## Band gaps of crystals of space group I-4

The table below lists the band gaps of 11 crystals of space group I-4, calculated with GLLB-SC in GPAW 26.7.0. Structural relaxation had been done separately, with PBE. No calculation was needed for the mean atomic mass, which followed from the formula.

| crystal | band gap (eV) | mean atomic mass (u) |
|---|---|---|
| Al2CdTe4 | 2.741 | 97 |
| AlGaAu2S4 | 1.164 | 77 |
| Si9Ge | 1.057 | 33 |
| Si9Pb | 0.888 | 46 |
| Si9Sn | 1.087 | 37 |
| GaPO4 | 8.150 | 27 |
| LiGeBO4 | 7.559 | 22 |
| Mg2SiSnN4 | 3.795 | 31 |
| NaLiB2O4 | 10.898 | 14 |
| Zr5SiN8 | 3.125 | 43 |
| AlPO4 | 10.150 | 20 |

A higher mean atomic mass mostly went together with a smaller band gap. The trend did not hold for Al2CdTe4 compared with Si9Ge. Although Al2CdTe4 had the higher mean atomic mass (97 u versus 33 u), its band gap (2.741 eV) was larger than that of Si9Ge (1.057 eV). NaLiB2O4 came out with the largest band gap, 10.898 eV. At the other end, Si9Pb gave 0.888 eV.